Below are 9 crystals that contain sulfur. The density, formation energy and volume per atom shown for them are PET-OMAD-S results from UPET. The mean atomic mass is not a calculated result. It follows directly from the formula.

| crystal | mean atomic mass (u) | density (g/cm³) | formation energy (eV/atom) | volume per atom (Å³) |
|---|---|---|---|---|
| Cd3Hg3Te2SeS3 (P31m) | 114.1 | 6.6 | -0.305 | 28.583 |
| SrBiAsS6 (P312) | 62.7 | 4.1 | -0.320 | 25.158 |
| Sn6SeS5 (P-3m1) | 79.3 | 5.5 | -0.459 | 24.047 |
| SnPb3Se2S2 (Pmmm) | 120.3 | 7.5 | -0.503 | 26.590 |
| ZnPbS2 (I4/mcm) | 84.2 | 6.9 | -0.546 | 20.247 |
| Nb4Se3S (P-6m2) | 80.1 | 7.9 | -0.795 | 16.730 |
| HfTi2SnS8 (C222) | 54.1 | 4.0 | -0.996 | 22.453 |
| Mg5TeSeS3 (Cm) | 42.4 | 3.6 | -1.265 | 19.668 |
| Ba4Te3S (Pm-3m) | 120.5 | 5.1 | -1.786 | 39.593 |

In the table, Ba4Te3S has the largest volume per atom. That value is 39.593 Å³. At the other end sits Nb4Se3S, with 16.730 Å³. Put the mean atomic mass next to the volume per atom. Where the mean atomic mass is higher, the volume per atom is mostly larger as well. Not every pair follows this. For ZnPbS2, the mean atomic mass is 84.2 u, above the 62.7 u of SrBiAsS6. But the volume per atom of ZnPbS2 is 20.247 Å³, which is smaller than the 25.158 Å³ of SrBiAsS6. Group the crystals. The 3 that contain tellurium have a mean volume per atom of 29.281 Å³. The remaining ones have a mean of 22.538 Å³.